For this report, 7 crystals of two elements were studied. Their band gaps, as calculated with r2SCAN+rVV10 in the unnamed code, are shown in the table. The mean atomic mass in the table is not a result of the calculations. It follows directly from the formula of each crystal.

| crystal | mean atomic mass (u) | band gap (eV) |
|---|---|---|
| HgTe (P3_221) | 164.1 | 0.68 |
| TiS2 (P-3m1) | 37.3 | 0.13 |
| AlH3 (R-3c) | 7.5 | 3.12 |
| ZrS3 (P2_1/m) | 46.9 | 1.44 |
| AgO (P2_1/c) | 61.9 | 0.11 |
| HfO2 (P6_3mc) | 70.2 | 4.85 |
| V5Ge3 (I4/mcm) | 59.1 | 0.00 |

HfO2 has the largest band gap in the table (4.85 eV), while the smallest band gap belongs to V5Ge3 (0.00 eV). In this table, there is no clear relation between the band gap and the mean atomic mass.